## Computed mean nearest-neighbour distance and maximum atomic spin moment for crystals of four elements

Calculations with TPSS in VASP gave the mean nearest-neighbour distance and maximum atomic spin moment of 10 crystals of four elements, which are collected in the table below. No calculation was needed for the mean atomic mass, which was derived from the formula of each crystal.

\begin{tabular}{lrrrr}
\hline
crystal & structure & mean nearest-neighbour distance (Å) & max. spin moment of an atom (μB) & mean atomic mass (u) \\
\hline
YMn6Ge4Sn2 & P-6m2 & 2.628 & 2.173 & 72.81 \\
NbCoNiIr & Pmmm & 2.627 & 0.707 & 100.69 \\
FeCoNi4Pt2 & Pmmm & 2.569 & 3.007 & 92.46 \\
MnCoPdPt & P4mm & 2.524 & 3.182 & 103.84 \\
TiTaCN & P-6m2 & 2.203 & 0.479 & 63.71 \\
Ba2NbFeO6 & P4/mmm & 2.164 & 3.528 & 51.94 \\
Ba2AlOsO6 & Fm-3m & 2.134 & 1.909 & 58.79 \\
TaRuPb2O6 & P4/mmm & 2.130 & 0.763 & 79.24 \\
FeCo2NiB2 & Fmm2 & 2.114 & 2.122 & 42.34 \\
VSi2BiO8 & I-4m2 & 1.730 & 0.946 & 37.01 \\
\hline
\end{tabular}

No clear relation between the mean nearest-neighbour distance and the maximum atomic spin moment was apparent in this table. The crystals Ba2NbFeO6 and TaRuPb2O6 had nearly the same mean nearest-neighbour distance (2.164 Å and 2.130 Å) but clearly different values of maximum atomic spin moment (3.528 μB and 0.763 μB). The largest maximum atomic spin moment in the table was that of Ba2NbFeO6 (3.528 μB), and the smallest was that of TiTaCN (0.479 μB).